For 19 crystals that contain phosphorus we calculated the bulk modulus and volume per atom with PBE in GPAW 26.7.0, and the table collects those values.

| crystal | structure | bulk modulus (GPa) | volume per atom (Å³) |
|---|---|---|---|
| In2SbP | P-4m2 | 47 | 30.9 |
| NaCaIn3P4 | P-43m | 48 | 27.0 |
| Al2TlP3 | I-4m2 | 70 | 23.1 |
| Ga2AsP | R3m | 70 | 22.6 |
| La2Be3P4 | P-6m2 | 67 | 22.4 |
| Ca3Ag3BiP2 | P-6 | 58 | 22.4 |
| Al2AsP | P-4m2 | 75 | 22.2 |
| LiPSe2 | Cc | 20 | 21.9 |
| Si3P4 | P6_3/m | 75 | 21.9 |
| LiPSe2 | C2/m | 18 | 21.8 |
| Al3AsP2 | Pmm2 | 77 | 21.8 |
| Li3LaAsP | P3m1 | 55 | 18.7 |
| Al4As3P | Pm-3m | 86 | 18.1 |
| Al4AsP3 | Pm-3m | 96 | 16.9 |
| NbP | I4_1md | 189 | 16.0 |
| TaNb3P4 | C2 | 194 | 16.0 |
| TaVP2 | Imm2 | 188 | 14.7 |
| LuYP2O8 | I-4m2 | 137 | 12.1 |
| BP | zinc blende | 162 | 11.8 |

There's a tendency here in the other direction. Where the bulk modulus is higher, the volume per atom is usually smaller. Not every crystal fits, though. Al2TlP3 has a bulk modulus of 70 GPa against 18 GPa for LiPSe2 (C2/m), but its volume per atom, at 23.1 Å³, is larger than the 21.8 Å³ of LiPSe2 (C2/m). There is another exception in Al2AsP and Li3LaAsP. Of the two, Al2AsP has the higher bulk modulus, 75 GPa against 55 GPa, yet its volume per atom is larger than that of Li3LaAsP: 22.2 Å³ compared with 18.7 Å³. The bulk modulus spans from 18 GPa for LiPSe2 (C2/m) up to 194 GPa for TaNb3P4. Take the 3 crystals that contain lithium. Their mean bulk modulus is 31 GPa. For the remaining crystals it's 102 GPa.